### The bulk modulus and basal-plane Drude plasma energy of crystals of space group I4mm from calculation

The table below lists the bulk modulus and basal-plane Drude plasma energy of 11 crystals of space group I4mm, all calculated with r2SCAN in the unnamed code.

```
crystal	bulk modulus (GPa)	basal-plane Drude plasma energy (eV)
Ti2NbC2N	287.93	6.25
SrPdGe3	79.85	5.72
Ti2VC2N	289.83	5.53
LaGa3Rh	92.50	5.35
HfTi2C2N	260.22	4.93
ScIrSi3	138.99	4.17
TiAlAg	118.87	3.99
TiAlCu	133.64	3.62
TiAlIr	179.33	3.04
WSiGe	209.96	2.51
TiAlRu	173.31	2.37
```

Ti2VC2N stands out with the highest bulk modulus in the table (289.83 GPa), while the lowest bulk modulus belongs to SrPdGe3 (79.85 GPa). The bulk modulus and the basal-plane Drude plasma energy seem to vary independently in this set of crystals, with no clear pattern linking them. It helps to split the table in two. Of the crystals, 3 contain carbon, and their mean bulk modulus is 279.33 GPa, whereas the other crystals have a mean of 140.81 GPa.